The table lists the change in volume per atom, substitution energy and density of states near the Fermi level of 17 zinc-doped crystals that contain aluminium, calculated with PBEsol in VASP.

| crystal | crystal structure | defect | change in volume (%) | substitution energy (eV) | DOS within 0.4 eV of the Fermi level (states/eV per atom) |
|---|---|---|---|---|---|
| Al3Ni | Pmmm | Zn-doped, cell of 32 atoms | -0.584 | 0.0 | 0.374 |
| YAl3 | P6_3/mmc | Zn-doped, cell of 24 atoms | -0.560 | 0.2 | 0.366 |
| MgAl2 | I4_1/amd | Zn-doped, +1.5% biaxial strain in the (001) plane, cell of 24 atoms | -0.494 | 0.0 | 0.420 |
| AlAg | Pm | Zn-doped, cell of 32 atoms | -0.362 | 0.1 | 0.296 |
| ZrAl2 | P6_3/mmc | Zn-doped, cell of 36 atoms | -0.351 | 0.0 | 0.407 |
| AlAgTe2 | P3m1 | Zn-doped, cell of 36 atoms | -0.195 | -0.4 | 0.210 |
| Al3Cu2Ir | Cmmm | Zn-doped, cell of 24 atoms | -0.182 | 0.3 | 0.240 |
| AlIr | CsCl type | Zn-doped, cell of 32 atoms | -0.135 | 0.9 | 0.185 |
| Al2CuRh | P4/mmm | Zn-doped, cell of 32 atoms | -0.128 | 0.6 | 0.317 |
| Ta2AlC | P6_3/mmc | Zn-doped, cell of 32 atoms | -0.113 | 0.5 | 0.318 |
| AlMoSi | P3_212 | Zn-doped, cell of 27 atoms | -0.096 | 1.0 | 0.430 |
| Nb6AlGa | Pm-3 | Zn-doped, cell of 32 atoms | -0.066 | 0.9 | 1.237 |
| Ti2AlN | P6_3/mmc | Zn-doped, cell of 32 atoms | -0.044 | 0.6 | 0.450 |
| TiTaAlC | P-3m1 | Zn-doped, cell of 32 atoms | 0.041 | 0.7 | 0.338 |
| Al4CuRu | I422 | Zn-doped, cell of 24 atoms | 0.456 | 0.4 | 0.485 |
| TiAl3Cu | P3m1 | Zn-doped, cell of 30 atoms | 0.836 | 0.4 | 0.561 |
| Al4Co2NiIr | P4/mmm | Zn-doped, cell of 32 atoms | 1.278 | 1.5 | 0.395 |

As a tendency, a higher substitution energy goes with a larger change in volume per atom. For Zn-doped AlIr and Zn-doped Al4CuRu the order is different: Zn-doped AlIr has the higher substitution energy (0.9 eV versus 0.4 eV), while its change in volume per atom (-0.135 %) is smaller than that of Zn-doped Al4CuRu (0.456 %).

Another exception is Zn-doped AlMoSi. Although it has a higher substitution energy than Zn-doped TiAl3Cu (1.0 eV compared with 0.4 eV), its change in volume per atom of -0.096 % is smaller than the 0.836 % found for Zn-doped TiAl3Cu. The change in volume per atom of Zn-doped Al4Co2NiIr is the largest in the table, at 1.278 %, and that of Zn-doped Al3Ni the smallest, at -0.584 %. All defects are neutral. Their energies refer to atoms exchanged with the pure elements.